## Mean nearest-neighbour distance and Poisson's ratio of crystals of three elements

The following table gives the mean nearest-neighbour distance and Poisson's ratio of 12 crystals of three elements. The values are results of PBE calculations carried out in GPAW 26.7.0.

| crystal | mean nearest-neighbour distance (Å) | Poisson's ratio |
|---|---|---|
| TiSiO4 (F-43m) | 1.670 | 0.394 |
| LiZn2Au (Heusler) | 2.699 | 0.369 |
| K2SnF6 (P-3m1) | 2.185 | 0.342 |
| ZrZnF6 (Fm-3m) | 2.020 | 0.336 |
| Zn2CdSe3 (P3m1) | 2.509 | 0.316 |
| NaAgS (Pnma) | 2.581 | 0.308 |
| Cu2GeO2 (C2/c) | 1.913 | 0.307 |
| K2TiF6 (P-3m1) | 2.113 | 0.305 |
| Zn2TeS (R3m) | 2.438 | 0.285 |
| NbMo2B6 (R-3m) | 1.957 | 0.260 |
| KYS2 (R-3m) | 2.876 | 0.233 |
| ScGaF6 (R-3) | 1.946 | 0.036 |

No crystal in the table exceeds TiSiO4 in Poisson's ratio (0.394), and none falls below ScGaF6 (0.036). Whether the Poisson's ratio is high or low tells little about the mean nearest-neighbour distance of these crystals. NaAgS and Cu2GeO2 have almost the same Poisson's ratio (0.308 and 0.307) but a clearly different mean nearest-neighbour distance (2.581 Å and 1.913 Å).